We calculated the maximum zone-centre phonon frequency without LO shift, refractive index and band gap of 18 crystals that contain caesium with PBEsol, using VASP 6.6.1, and collect the results in the table below.

```
crystal            max. phonon at Γ, no LO shift (cm⁻¹)  long-wavelength refractive index  band gap (eV)
Cs2PtS2 (Immm)                                    346.2                              2.46            1.1
Cs2TeI6 (Fm-3m)                                   162.1                              2.44            1.1
CsAgO (I4/mmm)                                    502.8                              2.00            1.4
CsLiMoS4 (F-43m)                                  498.0                              1.93            1.5
Cs2PbO3 (Cmc2_1)                                  566.4                              2.02            1.6
CsAsBr4 (Cmmm)                                    202.2                              2.01            1.6
Cs2ZrI6 (Fm-3m)                                   179.9                              2.18            1.7
CsInSe2 (I4/mcm)                                  224.3                              2.37            1.7
Cs2HgTe2 (Pbam)                                   204.0                              2.19            1.8
CsAgCl2 (P4/nmm)                                  228.7                              1.83            2.2
CsYO2 (P6_3/mmc)                                  505.8                              2.00            2.8
Cs3Bi2Cl9 (P321)                                  281.9                              1.87            3.0
Cs3As5O9 (P31m)                                   826.5                              1.79            3.0
CsKIBr (P4mm)                                      94.4                              1.65            3.9
CsInMo2O8 (P-3m1)                                 964.1                              1.72            4.2
CsLiMoO4 (F-43m)                                  943.0                              1.60            4.4
Cs2BrCl (Heusler)                                  94.8                              1.75            4.8
CsKH2F4 (I422)                                   1634.3                              1.43            6.5
```

Values of the refractive index span the interval between 1.43, found for CsKH2F4, and 2.46, found for Cs2PtS2. In general, the band gap decreases as the refractive index increases, so that a higher refractive index mostly goes with a smaller band gap. For Cs2HgTe2 and CsLiMoS4 the trend is reversed: Cs2HgTe2 has the higher refractive index of the two (2.19 against 1.93), while its band gap is larger (1.8 eV against 1.5 eV).